For 16 crystals of space group Pmm2, the minimum direct gaps were calculated with r2SCAN in VASP 6.6.1. The results are given in the following table. The crystal structures used here had previously been relaxed with PBEsol. It should be kept in mind that the mean atomic mass follows from the composition and was not calculated.

| crystal | mean atomic mass (u) | minimum direct gap (eV) |
|---|---|---|
| Mg2ScNbO6 | 28.25 | 3.286 |
| NbAlPb2O6 | 63.03 | 1.839 |
| Ca2ScNbO6 | 31.40 | 2.982 |
| Zn3CdTe3Se | 96.29 | 1.538 |
| NaScHf2O6 | 52.09 | 3.926 |
| Al2InBP4 | 37.94 | 0.895 |
| Sr2ScNbO6 | 40.91 | 1.849 |
| Nb2O5 | 37.97 | 2.444 |
| TiPbSO2 | 63.83 | 1.185 |
| ZrTiSn2O6 | 47.25 | 1.788 |
| Zr3GeO8 | 39.52 | 2.638 |
| ScNbPb2O6 | 64.83 | 2.713 |
| SrTaNO2 | 62.91 | 1.365 |
| Ba2ScNbO6 | 50.85 | 1.554 |
| Ba2LaNbO6 | 60.25 | 3.145 |
| B4PN3 | 14.53 | 0.615 |

Within this set of crystals, the mean atomic mass shows no evident dependence on the minimum direct gap. The 13 crystals that contain oxygen have a mean minimum direct gap of 2.363 eV, compared with 1.016 eV for the remaining crystals.